# Calculated band gaps of crystals of three elements

This table gives band gaps for 10 crystals of three elements. Calculations done in GPAW at the PBE0@PBE level. Structures were relaxed beforehand with a different method, PBEsol. Mean atomic mass here is a formula value, not an output of the runs.

```
crystal  structure  band gap (eV)  mean atomic mass (u)
Na3LiO2      Pn-3m           4.66                 17.98
CaSO4        F-43m           7.44                 22.69
SiGeO4          C2           7.04                 27.45
LaP3O9      C222_1           8.38                 28.91
InBO3         R-3c           5.42                 34.73
SnSiO4        Pnc2           5.03                 35.13
MgWO4         P2/c           5.85                 45.36
SnSb2O6      P-31m           2.60                 50.91
ZrHfO4       P-4m2           7.00                 55.62
La2WO6        Ccce           5.47                 61.96
```

Band gap runs from 2.60 eV for SnSb2O6 up to 8.38 eV for LaP3O9. In this table, mean atomic mass does not track band gap in any visible way. Band gap is almost equal for SiGeO4 and ZrHfO4, at 7.04 eV and 7.00 eV. But mean atomic mass is 27.45 u for SiGeO4 and 55.62 u for ZrHfO4.